## Computed maximum zone-centre phonon frequency without LO shift and formation energy for a set of crystals that contain iridium

The table below gives the maximum zone-centre phonon frequency without LO shift and formation energy of 14 crystals that contain iridium, as calculated with PBEsol in the unnamed plane-wave code.

| crystal | structure | max. phonon at Γ, no LO shift (cm⁻¹) | formation energy (eV/atom) |
|---|---|---|---|
| TaIrO4 | P2_1/c | 722.71 | −1.7875 |
| TiIr | Pmma | 267.32 | −0.8249 |
| ThZnIr | P-62m | 184.43 | −0.6993 |
| Lu4Zn2CuIr | R-3m | 153.52 | −0.4858 |
| IrRuSiGe | P4mm | 394.53 | −0.3624 |
| IrMo | Pmma | 225.88 | −0.3446 |
| Mn3AlIr4 | Im-3m | 320.01 | −0.2848 |
| LaIr5 | P6/mmm | 196.13 | −0.2179 |
| AlIr7 | I4/mmm | 280.78 | −0.1772 |
| AlCuIr2 | P3m1 | 344.63 | −0.1246 |
| IrMo3 | Pm-3n | 285.77 | −0.1002 |
| Fe2Ir7 | P-31m | 254.59 | −0.0140 |
| CuIrW2 | Pmm2 | 229.65 | 0.0044 |
| AgIrW2 | Pmm2 | 224.49 | 0.2118 |

At the upper end of the range in formation energy stands AgIrW2, with 0.2118 eV/atom. At the lower end stands TaIrO4, with −1.7875 eV/atom. The values of the formation energy and those of the maximum zone-centre phonon frequency without LO shift vary independently of one another, as far as this table shows.